Table of density and maximum zone-centre phonon frequency without LO shift, calculated with bond-order in LAMMPS, covering 9 crystals of three elements.

```
crystal	structure	density (g/cm³)	max. phonon at Γ, no LO shift (cm⁻¹)
Cd5Te4Se	R3m	5.85	208.26
ZnCd2Te3	Cmc2_1	5.88	231.73
Zn2CdTe3	C222_1	5.88	238.58
ZnCdTe2	P3m1	5.85	225.39
Cd2TeSe	P-4m2	5.85	218.42
ZnCd2Te3	Imm2	5.88	233.47
Cd3Te2Se	P3m1	5.85	210.84
ZnCd4Te5	Imm2	5.87	229.68
ZnCdTe2	R3m	5.86	225.89
```

Where the maximum zone-centre phonon frequency without LO shift is higher, the density tends to be higher as well. The highest maximum zone-centre phonon frequency without LO shift in the table is that of Zn2CdTe3 (238.58 cm⁻¹), the lowest that of Cd5Te4Se (208.26 cm⁻¹). Taking only the 6 crystals that contain zinc gives a mean maximum zone-centre phonon frequency without LO shift of 230.79 cm⁻¹. All other entries give 212.51 cm⁻¹.